For 14 crystals with the Heusler structure that contain platinum, the maximum zone-centre phonon frequency without LO shift and lattice parameter a were calculated with PBE. The program used was VASP 6.6.1. The table below shows the results. The mean atomic mass in the table is not a result of the calculations. It follows directly from the chemical formula.

| crystal | max. phonon at Γ, no LO shift (cm⁻¹) | mean atomic mass (u) | a (Å) |
|---|---|---|---|
| FeCo2Pt | 193 | 92.2 | 5.8719 |
| TiZn2Pt | 246 | 93.4 | 6.1768 |
| LiGa2Pt | 328 | 85.4 | 6.1795 |
| MnGaPt2 | 206 | 128.7 | 6.2227 |
| TiAl2Pt | 316 | 74.2 | 6.2404 |
| TaPtRu2 | 128 | 144.5 | 6.2726 |
| Ti2NbPt | 240 | 95.9 | 6.3565 |
| LiMg2Pt | 356 | 62.7 | 6.4242 |
| TiHgPt2 | 149 | 159.7 | 6.4813 |
| LiSc2Pt | 373 | 73.0 | 6.6096 |
| Sc2PdPt | 241 | 97.9 | 6.6151 |
| Sc2ZnPt | 229 | 87.6 | 6.6395 |
| Sc2GaPt | 220 | 88.7 | 6.6727 |
| LaTiPt2 | 151 | 144.2 | 6.9075 |

The table shows a tendency for the maximum zone-centre phonon frequency without LO shift to decrease as the mean atomic mass increases. Some crystals do not fit this tendency. Compare TiZn2Pt and Sc2ZnPt. TiZn2Pt has the higher mean atomic mass, 93.4 u against 87.6 u. Its maximum zone-centre phonon frequency without LO shift, however, is higher: 246 cm⁻¹ against 229 cm⁻¹. The tendency also fails for Sc2PdPt and FeCo2Pt. Sc2PdPt has the higher mean atomic mass of the two (97.9 u and 92.2 u), yet the maximum zone-centre phonon frequency without LO shift of Sc2PdPt, 241 cm⁻¹, is higher than the 193 cm⁻¹ of FeCo2Pt. Among these crystals, the maximum zone-centre phonon frequency without LO shift ranges from 128 cm⁻¹ for TaPtRu2 to 373 cm⁻¹ for LiSc2Pt. The mean maximum zone-centre phonon frequency without LO shift is 352 cm⁻¹ for the 3 crystals that contain lithium and 211 cm⁻¹ for the crystals that do not.